Elastic constant C44, shear modulus, elastic constant C13 and elastic constant C12 across a set of crystals that contain oxygen

In this section we turn to 12 crystals that contain oxygen, whose elastic constant C44, shear modulus, elastic constant C13 and elastic constant C12 were calculated with SevenNet-l3i5 using SevenNet and are set out in the table below.

| crystal | structure | C44 (GPa) | shear modulus (GPa) | C13 (GPa) | C12 (GPa) |
|---|---|---|---|---|---|
| RuBiO3 | R3c | 54.9 | 39.67 | 112.9 | 165.48 |
| SrZrAl2O6 | P4/mmm | 122.6 | 112.55 | 114.0 | 142.12 |
| LuScAl2O6 | P-3m1 | 132.8 | 92.22 | 142.8 | 132.92 |
| Nd2Ti2SeO5 | P4/mmm | 10.3 | 40.66 | 60.7 | 132.63 |
| Ce2LuYO6 | P3m1 | 63.1 | 33.20 | 80.3 | 129.95 |
| CoSnO3 | R32 | 42.5 | 44.45 | 105.7 | 129.61 |
| MgZn3SnO6 | R3m | 48.2 | 42.78 | 94.8 | 128.86 |
| Li2TaSbO6 | P4/m | 69.6 | 94.10 | 49.0 | 116.34 |
| GaInFeO4 | R3m | 35.6 | 38.27 | 102.0 | 106.72 |
| LuY2ScO6 | R3 | 54.6 | 66.15 | 58.6 | 101.19 |
| Ti2Se2O | P-6m2 | 27.4 | 38.89 | 27.2 | 98.65 |
| LiTaO3 | R-3c | 98.2 | 89.51 | 104.4 | 77.14 |

Among these crystals the shear modulus is highest for SrZrAl2O6, at 112.55 GPa, and lowest for Ce2LuYO6, at 33.20 GPa. Comparing the shear modulus with the elastic constant C44, one finds that the two mostly rise together, a higher shear modulus going with a higher elastic constant C44 in most of the table. A departure from this tendency is seen for Nd2Ti2SeO5 and Ce2LuYO6. Of the two, Nd2Ti2SeO5 has the higher shear modulus, 40.66 GPa compared with 33.20 GPa, whereas its elastic constant C44, 10.3 GPa, is lower than the 63.1 GPa of Ce2LuYO6. CoSnO3 and RuBiO3 form another such case. The shear modulus of CoSnO3 (44.45 GPa) is higher than that of RuBiO3 (39.67 GPa), and still the elastic constant C44 of CoSnO3 is lower, at 42.5 GPa compared with 54.9 GPa. It should be kept in mind that such calculations say nothing about whether every one of these crystals can be made. Some exist only on paper.